## Crystals that contain phosphorus and their volume per atom and density

This page gathers volume per atom and density for 14 crystals that contain phosphorus. None of these numbers are measured. They come from PET-MAD-S 1.6 calculations run in UPET 0.3.1. The mean atomic mass in the table is not a calculated result. It follows directly from the formula.

\begin{tabular}{lrrr}
\hline
crystal & mean atomic mass (u) & volume per atom (Å³) & density (g/cm³) \\
\hline
MnRuP2 (P2\_1/m) & 54.5 & 12.19 & 7.425 \\
Al3GaPN3 (Pm) & 28.0 & 12.67 & 3.665 \\
CaFe2P2 (I4/mmm) & 42.7 & 14.34 & 4.951 \\
AuP2 (P2\_1/c) & 86.3 & 19.10 & 7.503 \\
ZnHgP (half-Heusler) & 99.0 & 20.37 & 8.069 \\
In2BAsP2 (I-4m2) & 62.9 & 21.06 & 4.958 \\
CdSiP2 (I-42d) & 50.6 & 21.25 & 3.956 \\
Al3Ga2In3P8 (Cm) & 50.8 & 22.27 & 3.787 \\
AlIn3SbP3 (Pmm2) & 73.3 & 26.46 & 4.598 \\
AlIn2SbP2 (P3m1) & 73.4 & 26.59 & 4.583 \\
Ga2In2Sb2AsP (Cm) & 89.8 & 27.99 & 5.329 \\
AlTlSbP (P3m1) & 96.0 & 28.03 & 5.688 \\
In4SbAsP2 (R3m) & 89.7 & 28.49 & 5.230 \\
K3P (Fm-3m) & 37.1 & 30.60 & 2.012 \\
\hline
\end{tabular}

On the whole, a higher mean atomic mass goes with a higher density in this table. Expect some exceptions. Not every pair follows this. For AlIn2SbP2 the mean atomic mass is 73.4 u and the density is 4.583 g/cm³. For MnRuP2 they are 54.5 u and 7.425 g/cm³. So the higher mean atomic mass here comes with the lower density. AlIn2SbP2 is less dense than MnRuP2 even though its atoms are heavier. The reason is that they take up more room: 26.59 Å³ per atom against 12.19 Å³. The highest density in the table belongs to ZnHgP (8.069 g/cm³). The lowest density belongs to K3P (2.012 g/cm³).

A calculated crystal is not always one that can be made. Some of the crystals here exist only on paper, and calculations like these cannot settle the question.